For 14 crystals of space group Imm2, the maximum zone-centre phonon frequency without LO shift, mean nearest-neighbour distance and estimated Vickers hardness were calculated with PET-OMat-S, using UPET. The values are given in the table below. The mean atomic mass is included for reference. It is obtained from the formula, not from the calculations.

```
crystal       max. phonon at Γ, no LO shift (cm⁻¹)  mean nearest-neighbour distance (Å)  estimated Vickers hardness (GPa)  mean atomic mass (u)
Al2GaAsN2                                    647.7                                 2.03                              11.0                    38
AlGa2P2N                                     493.6                                 2.18                               9.1                    40
AlGa2As2P                                    400.2                                 2.42                               6.2                    58
Al3SbAs2                                     342.9                                 2.52                               5.4                    59
AlIn4AsN4                                    548.7                                 2.17                               5.3                    62
Ga3As2P                                      339.0                                 2.42                               6.2                    65
GeSn5C4                                      586.5                                 2.26                               9.2                    71
AlIn2SbP2                                    354.8                                 2.56                               4.3                    73
In3AsP2                                      308.9                                 2.60                               4.4                    80
In3As2P                                      291.6                                 2.62                               4.2                    88
Al2In3Sb3As2                                 316.2                                 2.69                               3.6                    91
AlGa4Sb5                                     307.7                                 2.69                               4.5                    91
GaIn2SbAs2                                   230.8                                 2.59                               3.9                    95
In2BSb3                                      510.9                                 2.50                               3.9                   101
```

As a rule, the crystals with the higher mean atomic mass are those with the lower estimated Vickers hardness. GeSn5C4 and Al3SbAs2 run against this tendency. Although GeSn5C4 has the higher mean atomic mass (71 u, compared with 59 u for Al3SbAs2), its estimated Vickers hardness of 9.2 GPa is higher than the 5.4 GPa of Al3SbAs2. A mean estimated Vickers hardness of 8.5 GPa is found for the 3 crystals that contain nitrogen, compared with 5.1 GPa for the rest.